# Selenium-doped crystals that contain sulfur: change in volume per atom, distance to the site's neighbours and gap between filled and empty levels

The table lists the change in volume per atom, distance to the site's neighbours and gap between filled and empty levels of 13 selenium-doped crystals that contain sulfur. All values were calculated with PBE in VASP 6.6.1.

```
crystal	crystal structure	defect	change in volume (%)	mean distance to neighbours (Å)	gap between filled and empty levels (eV)
Cu3AsS4	Pmn2_1	Se-doped, cell of 32 atoms	1.16	2.4258	0.000
La2Sb2TeS	P4/nmm	Se-doped, cell of 24 atoms	0.72	3.0709	0.035
CdHgS2	R3m	Se-doped, cell of 28 atoms	0.96	2.6730	0.088
ZnCo2S4	spinel	Se-doped, cell of 28 atoms	1.10	2.3804	0.510
KFeS2	C2/c	Se-doped, cell of 32 atoms	0.97	2.3503	0.554
In2CdS4	spinel	Se-doped, cell of 28 atoms	0.95	2.7216	0.861
CdS	zinc blende	Se-doped, cell of 32 atoms	0.84	2.6619	0.991
SnS2	Fd-3m	Se-doped, cell of 24 atoms	0.94	2.7194	1.050
ZnCd3S4	P-43m	Se-doped, cell of 32 atoms	0.88	2.6115	1.150
Be2Cd3S5	R3m	Se-doped, cell of 30 atoms	1.03	2.6080	1.418
MgCd3S4	P-43m	Se-doped, cell of 32 atoms	0.87	2.6381	1.510
Ca2ZrHfS6	R3	Se-doped, cell of 30 atoms	0.83	2.8372	1.516
ZnS	R3m	Se-doped, cell of 32 atoms	1.10	2.4454	1.940
```

In this table, the change in volume per atom says little about the gap between filled and empty levels.